Point defects in crystals that contain copper: maximum atomic spin moment and density of states near the Fermi level

This table holds calculated maximum atomic spin moment and density of states near the Fermi level for 9 point defects in crystals that contain copper. The method was WC, and the program SIESTA. Before these calculations, the structures were relaxed with PBEsol, which is not the method used here.

```
crystal	crystal structure	defect	max. spin moment of an atom (μB)	DOS within 0.4 eV of the Fermi level (states/eV per atom)
Mg2ZnCuO4	P-6m2	Zn vacancy, cell of 31 atoms	0.470	0.2
CoCu5	R-3m	Cu-on-Co antisite, cell of 24 atoms	1.473	0.7
CoNiCu	P3m1	25% Li	1.570	1.0
Co4Cu3	P3m1	12.5% Ni	1.593	0.8
Co5Cu	P-62m	25% Ni	1.596	0.9
Fe2Co3Cu3	P-4m2	16.7% Ni	2.683	0.8
AlFeCu3Pd3	P-4m2	8.33% Ga	3.228	0.6
NiCu3	Cu3Au type	8.33% Mn	3.350	0.5
Cu3AsSe4	I-42m	Mn-doped, cell of 32 atoms	3.792	0.4
```

The largest maximum atomic spin moment in the table is that of Mn-doped Cu3AsSe4, at 3.792 μB, and the smallest is that of the Zn vacancy in Mg2ZnCuO4, at 0.470 μB. A plot of the maximum atomic spin moment against the density of states near the Fermi level for these crystals would show no clear trend.